Crystals that contain nitrogen compared by shear modulus, Debye temperature and density

The table below lists the shear modulus, Debye temperature and density of 19 crystals that contain nitrogen, all calculated with PBE in CP2K 2026.2.

```
crystal    structure  shear modulus (GPa)  elastic Debye temperature (K)  density (g/cm³)
InN      zinc blende                 51.5                          367.4            6.551
Al3RhN         Pm-3m                 43.4                          415.1            5.321
WN           WC type                167.8                          494.0           16.044
YN         NiAs type                 85.3                          520.1            5.644
HfNbN2        P4/mmm                143.5                          533.2           11.048
Ca3PN          Pm-3m                 53.8                          539.0            2.603
WPN             P3m1                146.9                          541.7           10.183
Hf3TiN4        Pm-3m                166.4                          552.7           11.929
MoN        NiAs type                119.4                          563.5            8.978
Al4P3N         P-43m                 57.7                          607.5            2.511
YN         rock salt                119.7                          609.9            5.763
TaNbN2          Pmm2                226.6                          659.8           11.521
WN2            P-6m2                233.2                          677.8           12.222
YSc2N3          Immm                132.9                          740.1            4.835
GaBPN           P3m1                118.6                          750.6            4.311
Ge3N4          Fd-3m                155.9                          751.6            6.232
ZrSiCN        P4/mmm                149.8                          776.0            5.367
AlBPN           P3m1                118.1                          917.7            2.958
AlN      zinc blende                121.2                          925.7            3.197
```

The highest shear modulus here belongs to WN2, at 233.2 GPa. The lowest shear modulus belongs to Al3RhN, at 43.4 GPa. As a rule, a higher density goes along with a higher shear modulus in this table, though it doesn't hold for every pair.

It doesn't hold for InN and AlN. With 6.551 g/cm³ against 3.197 g/cm³, InN has the higher density of the two, yet its shear modulus (51.5 GPa) is lower than that of AlN (121.2 GPa). Likewise for MoN and ZrSiCN, the density is higher for MoN (8.978 g/cm³, compared with 5.367 g/cm³ for ZrSiCN), and still the shear modulus of MoN is lower (119.4 GPa, compared with 149.8 GPa). The mean shear modulus is 182.6 GPa among the 3 crystals that contain tungsten and 116.5 GPa among the remaining ones. A similar density doesn't mean a similar shear modulus here. Al3RhN and ZrSiCN have 5.321 g/cm³ and 5.367 g/cm³, but 43.4 GPa and 149.8 GPa.